The following table summarizes calculated formation energy, lattice parameter a and density of states near the Fermi level for 6 crystals of space group P-3m1 that contain carbon. The calculations employed revPBE as implemented in SIESTA.

| crystal | formation energy (eV/atom) | a (Å) | DOS within 0.2 eV of the Fermi level (states/eV per atom) |
|---|---|---|---|
| TaVC2 | -0.26 | 3.0544 | 0.58 |
| MgSc2C2 | -0.17 | 3.9932 | 0.06 |
| VMoC2 | -0.13 | 2.9128 | 0.77 |
| VWC2 | -0.12 | 2.9247 | 0.66 |
| Lu2MgC2 | -0.04 | 4.1718 | 0.05 |
| MgTl2C2 | 1.28 | 3.7512 | 0.40 |

Of all entries, Lu2MgC2 shows the largest lattice parameter a, 4.1718 Å, whereas the lattice parameter a of VMoC2, 2.9128 Å, is the smallest. When sorted by lattice parameter a, the crystals appear in exactly the opposite order to that obtained by sorting by density of states near the Fermi level. Averaged over the 3 crystals that contain vanadium, the lattice parameter a is 2.9640 Å. The other crystals average 3.9721 Å.